# Computed minimum direct gap and electron affinity for a set of films with (0001) faces

For 9 films with (0001) faces, the table reports the minimum direct gap and electron affinity. All entries come from PBE+D3 calculations that we run in CP2K 2026.2. All calculations use structures that we first relax with PBEsol.

```
crystal        crystal structure    film  minimum direct gap (eV)  electron affinity (eV)
La2O3(0001)                P-3m1  12.1 Å                    4.141                   1.406
In2O3(0001)                 R-3c   9.7 Å                    1.501                   5.106
InCu3O2(0001)               R-3m   6.5 Å                    0.913                   3.915
Ge3N4(0001)               P6_3/m   4.6 Å                    0.429                   5.696
CdSnO3(0001)                 R-3  15.0 Å                    1.533                   4.997
Al2O3(0001)                 R-3c   6.5 Å                    5.239                   2.113
GeO2(0001)                P3_221   9.5 Å                    3.498                   4.791
GaInO3(0001)                 R-3   9.4 Å                    1.939                   4.535
Ga2O3(0001)                 R-3c   9.0 Å                    2.953                   4.104
```

Ge3N4(0001) has the largest electron affinity in the table (5.696 eV), and La2O3(0001) has the smallest electron affinity (1.406 eV). A larger electron affinity mostly goes with a smaller minimum direct gap in this set. The trend does not hold for GeO2(0001) and InCu3O2(0001). Although the electron affinity of GeO2(0001) is larger (4.791 eV against 3.915 eV), its minimum direct gap is larger (3.498 eV against 0.913 eV).